Computed density and volume per atom of crystals of space group P3m1

For 9 crystals of space group P3m1 we compute the density and volume per atom with PET-OMat-S in UPET 0.3.1. The table gives the values. We compute the mean atomic mass from the formula rather than from the simulations.

```
crystal      density (g/cm³)  mean atomic mass (u)  volume per atom (Å³)
MgZn2Pb3Te6            5.575                128.52                38.280
SrCd2BiSb              6.548                128.64                32.622
Cd2Pb2SeS3             5.318                101.80                31.785
Ga3InSb3As             5.268                 95.52                30.113
ZrHfSiSe6              6.582                 85.74                21.630
Al6As3P2N              3.149                 38.55                20.327
Ge3Sn2C3               6.118                 61.42                16.669
CoNiIrSi6              6.341                 53.15                13.919
TiTa3C4                9.537                 79.85                13.903
```

The volume per atom and the mean atomic mass tend to move together: where the volume per atom is larger, the mean atomic mass is usually higher too. Al6As3P2N departs from this tendency. Its volume per atom is larger than that of TiTa3C4 (20.327 Å³ against 13.903 Å³), but its mean atomic mass is lower (38.55 u against 79.85 u).